## Minimum direct gaps of crystals that contain germanium

For 9 crystals that contain germanium the minimum direct gaps were computed with PBE, using CP2K, and the results are listed below. The atomic positions and cell shapes were taken from a prior r2SCAN relaxation. The mean atomic mass in the table is not a calculated result. It follows directly from the formula.

| crystal | mean atomic mass (u) | minimum direct gap (eV) |
|---|---|---|
| ZrSi2GeO8 (P3) | 29.00 | 4.65 |
| SiGeO4 (Fmmm) | 27.45 | 4.13 |
| Ti2GeO6 (C222) | 29.37 | 3.75 |
| Y2Ge2O7 (Fd-3m) | 39.55 | 3.52 |
| GeSnO4 (P6_3mc) | 42.56 | 2.10 |
| SiGeSn4O8 (P3m1) | 50.25 | 1.52 |
| TiGeO4 (P-42_1m) | 30.75 | 1.45 |
| HfSiGe2Sn4O16 (Fmmm) | 45.11 | 1.28 |
| SiGe (P-6m2) | 50.36 | 0.64 |

If you compare minimum direct gaps and mean atomic masses, the crystals with the larger minimum direct gaps mostly have the lower mean atomic masses. GeSnO4 and TiGeO4 are a case where the trend breaks. Although GeSnO4 has the larger minimum direct gap, at 2.10 eV versus 1.45 eV, its mean atomic mass is higher, at 42.56 u versus 30.75 u.